This entry collects maximum atomic spin moment and density of states near the Fermi level of 10 point defects in crystals that contain manganese. We calculated everything with LDA, using FLEUR. Before these calculations, all structures had been relaxed with PBEsol.

| crystal | crystal structure | defect | max. spin moment of an atom (μB) | DOS within 0.4 eV of the Fermi level (states/eV per atom) |
|---|---|---|---|---|
| Mn2NiPdSb2 | R3m | 25% V, +2% biaxial strain in the (0001) plane | 3.7 | 0.5 |
| MnPt3 | Cu3Au type | 25% Co | 3.6 | 1.1 |
| Mn6Ni16Ge7 | Fm-3m | Pb-doped, cell of 29 atoms | 3.5 | 0.7 |
| Mn2CoNiP2 | P2_1/m | 25% Fe | 2.2 | 0.8 |
| MnNiP | P-62m | 16.7% Se | 2.0 | 0.8 |
| Mn3Si | Fm-3m | 16.7% Co | 2.0 | 0.8 |
| MnB2 | P6/mmm | Cr-doped, cell of 24 atoms | 2.0 | 0.4 |
| Mn3Ge | Cu3Au type | Ge vacancy, cell of 31 atoms | 1.7 | 1.4 |
| Mn2MoSi | Heusler | Mn-on-Si antisite, cell of 32 atoms | 0.8 | 0.6 |
| Mn2AlB2 | Cmmm | 25% C | 0.6 | 0.7 |

Mn2NiPdSb2 with 25% V comes out with the largest maximum atomic spin moment, 3.7 μB. The smallest maximum atomic spin moment belongs to Mn2AlB2 with 25% C, at 0.6 μB. In this table, density of states near the Fermi level and maximum atomic spin moment don't show any clear relation. Splitting the table: the 4 crystals that contain nickel average 2.9 μB in maximum atomic spin moment, the rest 1.8 μB.